# Crystals of four elements: Poisson's ratio and longitudinal speed of sound

Listed below are 8 crystals of four elements together with their Poisson's ratio and longitudinal speed of sound. The values come from MACE-MPA-0 calculations performed in MACE. Of the quantities listed, the mean atomic mass is the one determined by the formula and not by the calculations.

```
crystal     structure  Poisson's ratio  longitudinal speed of sound (km/s)  mean atomic mass (u)
AlGaInAs3        P3m1           0.3134                                4.53                    73
Li2TaNbO6         R-3           0.2244                                6.82                    38
HfTi2WO8           P2           0.3731                                5.74                    49
Ti6AlSnC2       Fm-3m           0.2731                                6.98                    46
Sr2GePbO6      P4/mmm           0.2621                                5.77                    55
NaLi3TiSe4      P-43m           0.3594                                3.43                    45
GaIn2As2P        P3m1           0.3126                                4.29                    80
Be2SiSnP4         I-4           0.2480                                6.54                    36
```

The Poisson's ratios range from 0.2244 for Li2TaNbO6 to 0.3731 for HfTi2WO8. In general, the longitudinal speed of sound falls as the Poisson's ratio rises, though not in every case. The trend does not hold for HfTi2WO8 and GaIn2As2P. Although the Poisson's ratio of HfTi2WO8 is higher (0.3731 compared with 0.3126), its longitudinal speed of sound of 5.74 km/s is higher than the 4.29 km/s of GaIn2As2P. A second departure is seen for Ti6AlSnC2 relative to Be2SiSnP4: the Poisson's ratio of Ti6AlSnC2 is higher, 0.2731 versus 0.2480, whereas its longitudinal speed of sound is higher, 6.98 km/s versus 6.54 km/s. A mean Poisson's ratio of 0.3352 is found for the 3 crystals that contain titanium, against 0.2721 for all other entries. Not every crystal considered here is necessarily one that can be made, and calculations of this kind do not settle the question. Some exist only on paper.